This step of the workflow collects the elastic constant C12 and estimated Vickers hardness of 9 crystals of two elements, each calculated with PBE+D3 using CP2K 2026.2.

| crystal | C12 (GPa) | estimated Vickers hardness (GPa) |
|---|---|---|
| InN (zinc blende) | 106.47 | 7.76 |
| AlAs (zinc blende) | 51.44 | 6.18 |
| BAs (zinc blende) | 62.53 | 19.25 |
| GaSb (zinc blende) | 34.11 | 4.57 |
| SiC (wurtzite) | 101.88 | 29.14 |
| InP (zinc blende) | 48.99 | 4.61 |
| GaAs (zinc blende) | 45.44 | 6.15 |
| GaP (zinc blende) | 54.73 | 7.77 |
| SiC (P6_3mc) | 105.43 | 29.39 |

Looking at the elastic constant C12 column, InN comes out on top with 106.47 GPa and GaSb at the bottom with 34.11 GPa. In this table, a higher elastic constant C12 mostly goes along with a higher estimated Vickers hardness. This does not hold for InN and BAs. Although InN has the higher elastic constant C12 of the two (106.47 GPa against 62.53 GPa), its estimated Vickers hardness is lower, at 7.76 GPa against 19.25 GPa. The elastic constant C12 decreases at each step of the series GaP 54.73 GPa, GaAs 45.44 GPa, GaSb 34.11 GPa. In this series, one element moves down a group while the rest stay the same.